## Point defects in crystals that contain germanium: density of states near the Fermi level and maximum shift of a host atom

Using GPAW 26.7.0 with PBE, we computed the density of states near the Fermi level and maximum shift of a host atom of 10 point defects in crystals that contain germanium. The table gives the values.

\begin{tabular}{lrrrr}
\hline
crystal & crystal structure & defect & DOS within 0.4 eV of the Fermi level (states/eV per atom) & max. shift of a host atom (Å) \\
\hline
Ge & Pm-3m & N interstitial, cell of 33 atoms & 0.49 & 0.09 \\
W2MoSi5Ge & Cm & Si-on-W antisite (next to 1 Ge and 9 Si), cell of 27 atoms & 0.26 & 0.20 \\
SiGe2Sn & P3m1 & Ge vacancy (site 2 of 4), cell of 31 atoms & 0.21 & 0.30 \\
Ge5C & C2/m & C vacancy, cell of 23 atoms & 0.20 & 0.71 \\
BeGeAsP & Pm & Be-on-Ge antisite (site 2 of 2), cell of 32 atoms & 0.19 & 0.22 \\
GePb & zinc blende & Pb-on-Ge antisite, cell of 32 atoms & 0.18 & 0.18 \\
Ge3Sn & P6\_3mc & F interstitial, cell of 33 atoms & 0.13 & 0.08 \\
Si4GeC3 & P-43m & Si-on-Ge antisite, cell of 32 atoms & 0.10 & 0.03 \\
Si6Ge5C & P3m1 & Ge-on-Si antisite (site 2 of 6), cell of 36 atoms & 0.08 & 0.05 \\
SiGe & P3m1 & Si-on-Ge antisite (next to 4 Ge), cell of 54 atoms & 0.03 & 0.04 \\
\hline
\end{tabular}

As a tendency, a higher density of states near the Fermi level went with a larger maximum shift of a host atom in this table. The N interstitial in Ge and the C vacancy in Ge5C went against the tendency. The density of states near the Fermi level was higher for the N interstitial in Ge (0.49 states/eV per atom) than for the C vacancy in Ge5C (0.20 states/eV per atom), while the maximum shift of a host atom of the N interstitial in Ge (0.09 Å) was smaller than that of the C vacancy in Ge5C (0.71 Å). Of the crystals in the table, the C vacancy in Ge5C had the largest maximum shift of a host atom (0.71 Å) and the Si-on-Ge antisite in Si4GeC3 the smallest maximum shift of a host atom (0.03 Å).